Results for crystals of two elements: minimum direct gaps

The table below lists the minimum direct gaps of 6 crystals of two elements, which I calculated with MN15-L in VASP. The geometries came from an earlier relaxation with HSE06. The mean atomic mass did not need a calculation and simply followed from the chemical formula.

```
crystal    structure  minimum direct gap (eV)  mean atomic mass (u)
Al2O3           R-3c                      7.5                    20
MgO2            Pa-3                      5.7                    19
SiC      zinc blende                      5.0                    20
Ta2O5           C2/m                      4.0                    63
SnS2           Fd-3m                      2.0                    61
RuSi           P2_13                      0.5                    65
```

The minimum direct gap ranged from 0.5 eV for RuSi up to 7.5 eV for Al2O3. There was a general tendency for a higher mean atomic mass to go with a smaller minimum direct gap. Al2O3 and MgO2 did not fit this. The mean atomic mass of Al2O3 was higher (20 u against 19 u), but its minimum direct gap was larger, 7.5 eV against 5.7 eV. Averaged over the 3 crystals that contain oxygen, the minimum direct gap was 5.7 eV. For the others the mean was 2.5 eV.